**Calculated formation energy, mean nearest-neighbour distance and density of crystals of space group P4/mmm**

Here 8 crystals of space group P4/mmm are compared by their formation energy, mean nearest-neighbour distance and density, each value calculated with MACE-MPA-0 as implemented in MACE.

```
crystal,formation energy (eV/atom),mean nearest-neighbour distance (Å),density (g/cm³)
Al4CuPd,-0.258,2.547,4.50
Sr2Ir2O5,-1.596,2.155,8.50
Zr3HfN4,-1.762,2.266,8.72
HfMoN2,-1.026,2.230,11.31
Ni9PdPt2,-0.030,2.581,11.64
TaGa,-0.131,2.832,12.44
FePt3,-0.207,2.765,17.80
HgPt,0.050,2.918,18.16
```

The formation energy ranges from −1.762 eV/atom for Zr3HfN4 up to 0.050 eV/atom for HgPt. If the rows are compared pairwise, the one with the larger mean nearest-neighbour distance usually also has the higher formation energy.

Zr3HfN4 runs against this trend. Its mean nearest-neighbour distance is larger than that of Sr2Ir2O5 (2.266 Å against 2.155 Å), yet its formation energy is lower (−1.762 eV/atom against −1.596 eV/atom). Splitting the table helps. For the 3 crystals that contain platinum, the mean formation energy is −0.062 eV/atom, and for the remaining ones it is −0.955 eV/atom.